Films that contain silicon: band gap, ionisation energy and electron affinity

The values of band gap, ionisation energy and electron affinity in the table come from HSE06@PBE calculations in GPAW on 12 films that contain silicon. A relaxation with r2SCAN precedes these calculations and fixes the structures.

| crystal | crystal structure | film | band gap (eV) | ionisation energy (eV) | electron affinity (eV) |
|---|---|---|---|---|---|
| Si4GeSn(010) | Imm2 | 18.0 Å, H-capped | 0.9 | 4.380 | 3.452 |
| Si3As3N(0001) | P6_3/m | 7.7 Å | 1.1 | 5.081 | 3.957 |
| HfSiC2(11-20) | P3m1 | 5.0 Å | 1.1 | 3.990 | 2.842 |
| Mg2Si(111) | antifluorite | 7.3 Å | 1.2 | 3.675 | 2.472 |
| SiGe4(100) | C2/m | 17.2 Å, H-capped | 1.3 | 4.730 | 3.441 |
| SiGe(110) | zinc blende | 21.8 Å, H-capped | 1.4 | 4.739 | 3.379 |
| SiGe5(100) | I-4m2 | 8.0 Å, H-capped | 1.8 | 4.789 | 2.956 |
| Si3Ge2(001) | C2/m | 10.7 Å, H-capped | 1.9 | 5.201 | 3.301 |
| Si3Sn(100) | P2/m | 5.7 Å, H-capped | 2.0 | 5.213 | 3.228 |
| SnSiO4(110) | C222_1 | 5.1 Å | 4.5 | 9.560 | 5.042 |
| SiGeO4(001) | P2_1 | 14.1 Å | 4.9 | 9.440 | 4.551 |
| MgSiO3(11-20) | R3c | 9.7 Å | 5.5 | 7.759 | 2.288 |

Where the ionisation energy is higher, the band gap is usually larger too. An exception is Si3As3N(0001), whose ionisation energy of 5.081 eV is higher than that of SiGe4(100) (4.730 eV), while its band gap, 1.1 eV, is smaller than that of SiGe4(100), 1.3 eV. MgSiO3(11-20) shows the largest band gap in the table (5.5 eV), while Si4GeSn(010) shows the smallest (0.9 eV). For the 3 crystals that contain oxygen, the mean band gap is 5.0 eV, while the remaining crystals average 1.4 eV.